## Crystals of space group C2/m: density, density of states near the Fermi level and volume per atom

The rows hold 8 crystals of space group C2/m. Their density, density of states near the Fermi level and volume per atom are calculated values, obtained with PBE in GPAW. Mean atomic masses follow from the formulas. They are not results of the calculations.

```
crystal   mean atomic mass (u)  density (g/cm³)  DOS within 0.2 eV of the Fermi level (states/eV per atom)  volume per atom (Å³)
CoNi2Pt                     93            12.54                                                       1.27                 12.30
Ti2SiTe6                    99             5.82                                                       0.48                 28.21
NbW7                       172            17.56                                                       0.41                 16.31
CuAu                       130            14.08                                                       0.31                 15.36
AlCu2Pt                     87            10.68                                                       0.30                 13.58
AlBP2                       25             2.81                                                       0.26                 14.75
Al6CuRu2                    48             5.55                                                       0.22                 14.21
Ge4C                        61             5.36                                                       0.08                 18.74
```

CoNi2Pt has the highest density of states near the Fermi level in the table, 1.27 states/eV per atom. Ge4C has the lowest density of states near the Fermi level, 0.08 states/eV per atom. Crystals with a higher density of states near the Fermi level tend to have a higher mean atomic mass. CoNi2Pt breaks the tendency. With 1.27 states/eV per atom, its density of states near the Fermi level is higher than the 0.41 states/eV per atom of NbW7. Its mean atomic mass of 93 u is lower than the 172 u of NbW7.